**Films with (100) faces: band gap and electron affinity**

The values in the table are not measured but calculated: band gap and electron affinity for 13 films with (100) faces, obtained with PBEsol in SIESTA. The atomic positions and cell shapes come from an earlier relaxation with r2SCAN.

| crystal | crystal structure | film | band gap (eV) | electron affinity (eV) |
|---|---|---|---|---|
| SiC(100) | Pmma | 9.0 Å | 0.2 | 4.14 |
| Cu2GeS3(100) | Imm2 | 9.4 Å | 0.4 | 4.91 |
| NbCrO4(100) | I-4m2 | 3.9 Å | 0.7 | 4.45 |
| CdBiS2Br(100) | C2/m | 19.9 Å | 0.8 | 4.14 |
| Al2Ga3Sb5(100) | Imm2 | 4.3 Å | 1.2 | 3.62 |
| Li2GePbS4(100) | I-42m | 16.2 Å | 1.9 | 4.17 |
| AlGa2N3(100) | Cmc2_1 | 14.2 Å | 2.4 | 3.49 |
| HfNbNO3(100) | P2_1 | 14.9 Å | 2.5 | 4.34 |
| Mg5ZnO6(100) | C2/m | 6.3 Å | 3.3 | 1.64 |
| Ca3H2I4(100) | I4/mmm | 8.9 Å | 3.5 | 2.59 |
| Sc2O3(100) | C2/m | 11.3 Å | 3.7 | 2.78 |
| HfO2(100) | Pca2_1 | 7.8 Å | 4.1 | 2.98 |
| CaSO4(100) | Cmcm | 7.0 Å | 6.0 | 1.35 |

Crystals with a larger electron affinity mostly have a smaller band gap. Not every pair follows this. Although HfNbNO3(100) has a larger electron affinity than Al2Ga3Sb5(100) (4.34 eV against 3.62 eV), its band gap is larger (2.5 eV against 1.2 eV).

Likewise, HfO2(100) and Mg5ZnO6(100) do not follow the tendency. For HfO2(100) we find an electron affinity of 2.98 eV and a band gap of 4.1 eV, for Mg5ZnO6(100) an electron affinity of 1.64 eV and a band gap of 3.3 eV. So HfO2(100) has the larger electron affinity, while its band gap is larger. Looking down the electron affinity column, the largest value belongs to Cu2GeS3(100) (4.91 eV) and the smallest to CaSO4(100) (1.35 eV).